Calculated values of formation energy and volume per atom for 9 crystals that contain tin are collected in the table. The calculations used PET-MAD-S 1.6 in UPET. Mean atomic masses are taken from the formula and are not results of the calculations.

```
crystal	structure	mean atomic mass (u)	formation energy (eV/atom)	volume per atom (Å³)
Si3Ge4Sn	Amm2	62	0.06	23.120
ZnSnSbAs	P-4	95	-0.17	28.243
Cd2Sn2Te3Se	C2/m	116	-0.39	28.961
SnBi2Se4	I-4m2	122	-0.34	29.298
Na2In3Sn2Pb	Pmmm	104	-0.14	26.149
HfSi2SnC2	P3m1	63	0.11	15.039
Ge2SnPb3C2	R3m	114	0.93	23.227
ZrHf2SnH8	R-3m	48	-0.25	10.086
Sr4Al3InSn4	P3m1	85	-0.55	29.645
```

At the top of the range, Sr4Al3InSn4 reaches a volume per atom of 29.645 Å³. At the bottom stands ZrHf2SnH8 with 10.086 Å³. As a rule, a higher formation energy goes with a smaller volume per atom in this table. Ge2SnPb3C2 runs against this: its formation energy is higher than that of ZrHf2SnH8 (0.93 eV/atom against -0.25 eV/atom), yet its volume per atom, 23.227 Å³, is larger than the 10.086 Å³ of ZrHf2SnH8.